The table below lists the density of states near the Fermi level and surface energy of 10 films with (100) faces that contain silver, all calculated with PBEsol in GPAW.

| crystal | crystal structure | film | DOS within 0.2 eV of the Fermi level (states/eV per atom) | surface energy (J/m²) |
|---|---|---|---|---|
| CuAg2Sn(100) | Pmn2_1 | 6.9 Å | 0.336 | 0.9 |
| Ag2SnTe3(100) | Imm2 | 6.8 Å | 0.340 | 0.3 |
| AlCuAg2(100) | I-4m2 | 5.7 Å | 0.345 | 1.4 |
| Cu2AgSn(100) | Pmn2_1 | 6.7 Å | 0.381 | 1.0 |
| MgAg3(100) | I4/mmm | 10.2 Å | 0.394 | 1.1 |
| In4CuAg(100) | I422 | 10.2 Å | 0.452 | 0.8 |
| NiCu3Ag2(100) | C2/m | 4.0 Å | 0.490 | 1.5 |
| Ag2Pd(100) | C2/m | 4.2 Å | 0.498 | 1.6 |
| NiAg2Sn(100) | P4/nmm | 4.2 Å | 0.578 | 1.1 |
| CoAgIr(100) | Imm2 | 5.4 Å | 1.183 | 2.4 |

There is a general tendency for the surface energy to increase along with the density of states near the Fermi level, with some departures from it. A case that does not fit is the comparison of In4CuAg(100) (density of states near the Fermi level 0.452 states/eV per atom, surface energy 0.8 J/m²) with AlCuAg2(100) (density of states near the Fermi level 0.345 states/eV per atom, surface energy 1.4 J/m²), where the higher density of states near the Fermi level is accompanied by a lower surface energy. With densities of states near the Fermi level of 0.340 states/eV per atom and 0.345 states/eV per atom, Ag2SnTe3(100) and AlCuAg2(100) are nearly alike in this respect, but their surface energies, 0.3 J/m² and 1.4 J/m², are clearly apart. The density of states near the Fermi level is highest for CoAgIr(100) and lowest for CuAg2Sn(100), with values of 1.183 states/eV per atom and 0.336 states/eV per atom respectively.